In the unnamed code, with r2SCAN, the density and mean nearest-neighbour distance were calculated for 8 crystals of space group Fd-3m, and the table reports the results.

```
crystal	density (g/cm³)	mean nearest-neighbour distance (Å)
LiZn	4.2	2.6405
FeCoSi4	5.0	2.3075
Al3Te4	5.0	2.7074
In3Te4	5.9	2.9026
Ga3Te4	5.9	2.7254
In3O4	6.8	2.1988
CsOs2O6	7.7	2.0463
Ta	16.2	2.8558
```

Of all entries, Ta shows the highest density and LiZn the lowest, with 16.2 g/cm³ and 4.2 g/cm³ respectively. For these crystals, knowing the mean nearest-neighbour distance says little about the density.